The table below lists Young's modulus and Poisson's ratio for 10 crystals that contain nitrogen, all calculated with PBEsol in the unnamed plane-wave code.

```
crystal             Young's modulus (GPa)  Poisson's ratio
ZnCdC2N4 (R-3m)                     67.39           0.3964
Zr3Mo3C2N4 (P-3m1)                 267.47           0.3373
Ga6AsPN4 (P3m1)                    168.01           0.2744
Th2BrN2Cl (P2_1/m)                 111.98           0.2624
HfNbMo2N4 (P2/m)                   486.36           0.2570
Zr3Ta5N8 (Amm2)                    477.09           0.2534
TaW2CN2 (Amm2)                     587.28           0.2467
NbW2CN2 (P-6m2)                    621.44           0.2317
Sc4InN5 (R-3m)                     341.72           0.2247
Ti2NbC2N (I4mm)                    506.43           0.2137
```

If you compare crystals two at a time, the one with the higher Young's modulus mostly has the lower Poisson's ratio. The tendency does not hold for Zr3Mo3C2N4 compared with Th2BrN2Cl. Although the Young's modulus of Zr3Mo3C2N4 is higher, at 267.47 GPa against 111.98 GPa, its Poisson's ratio of 0.3373 is higher than the 0.2624 of Th2BrN2Cl. A mean Young's modulus of 538.08 GPa holds for the 3 crystals that contain niobium, while the rest average 288.71 GPa. For the Young's modulus, the extremes are NbW2CN2 (621.44 GPa) and ZnCdC2N4 (67.39 GPa).